Comparing point defects in crystals that contain aluminium by change in volume per atom, density of states near the Fermi level and distance to the site's neighbours

The table below lists the change in volume per atom, density of states near the Fermi level and distance to the site's neighbours of 8 point defects in crystals that contain aluminium, all calculated with optB88-vdW in CP2K.

| crystal | crystal structure | defect | change in volume (%) | DOS within 0.4 eV of the Fermi level (states/eV per atom) | mean distance to neighbours (Å) |
|---|---|---|---|---|---|
| Nb6AlIn | Pm-3 | 16.7% Ta | -0.148 | 1.270 | 3.0593 |
| AlPt3 | Cu3Au type | Pb-doped, cell of 32 atoms | 2.482 | 0.604 | 2.9032 |
| Nb2AlCu | Pmmm | 12.5% Zn, +1% biaxial strain in the (001) plane | 0.395 | 0.641 | 2.8430 |
| TiAlRu2 | P4/mmm | 25% Ag | 4.104 | 0.391 | 2.7211 |
| AlRu | CsCl type | Au-doped, cell of 32 atoms | 1.273 | 0.822 | 2.6471 |
| Nb2Al3Cu | P6_3/mmc | 25% Pd | 0.813 | 0.391 | 2.5311 |
| Al3Ga3PN5 | P3m1 | Pb-doped, cell of 36 atoms | 4.134 | 0.095 | 2.4847 |
| Nb2AlMo2C3 | P6_3/mmc | 25% W | -0.117 | 0.487 | 2.0972 |

A higher density of states near the Fermi level tends to go with a smaller change in volume per atom in this table. One pair that breaks the pattern is Au-doped AlRu and Nb2AlMo2C3 with 25% W. Although Au-doped AlRu has a higher density of states near the Fermi level (0.822 states/eV per atom, compared with 0.487 states/eV per atom for Nb2AlMo2C3 with 25% W), its change in volume per atom is larger (1.273 %, compared with -0.117 %).